Table of volume per atom and elastic constant C44 for crystals of four elements

For 9 crystals of four elements I calculated the volume per atom and elastic constant C44 with PET-OMat-S in UPET 0.3.1. The results are in the table that follows. The mean atomic mass in the table is not a calculated result. It follows directly from the chemical formula.

| crystal | structure | volume per atom (Å³) | C44 (GPa) | mean atomic mass (u) |
|---|---|---|---|---|
| Zr2Hf2VN5 | R-3m | 11.4 | 168 | 66 |
| ZrHfRuN3 | P3m1 | 11.1 | 163 | 69 |
| TiVMoN3 | P3m1 | 9.5 | 142 | 39 |
| CeFeCoP2 | I-4m2 | 14.9 | 54 | 63 |
| Be4CdSe3S2 | I-4m2 | 18.2 | 45 | 45 |
| Al2In3P4N | R3m | 22.0 | 32 | 54 |
| Al2In4Sb3P3 | P3m1 | 29.2 | 24 | 81 |
| CoPt2IrSi8 | R3m | 15.3 | 22 | 72 |
| La2FeRuSi2 | P-4m2 | 21.1 | 19 | 82 |

The elastic constant C44 ranges from 19 GPa for La2FeRuSi2 to 168 GPa for Zr2Hf2VN5. I see a tendency for the volume per atom to run against the elastic constant C44: where the elastic constant C44 is higher, the volume per atom is mostly smaller. I find that Zr2Hf2VN5 and TiVMoN3 break the tendency. Zr2Hf2VN5 has the higher elastic constant C44 (168 GPa to 142 GPa), while its volume per atom, 11.4 Å³, is larger than that of TiVMoN3, 9.5 Å³. The same happens with Al2In3P4N and CoPt2IrSi8. Although Al2In3P4N has the higher elastic constant C44 (32 GPa versus 22 GPa), its volume per atom is larger: 22.0 Å³ against 15.3 Å³ for CoPt2IrSi8. Taking only the 4 crystals that contain nitrogen, I get a mean elastic constant C44 of 126 GPa, compared with 33 GPa for all other entries.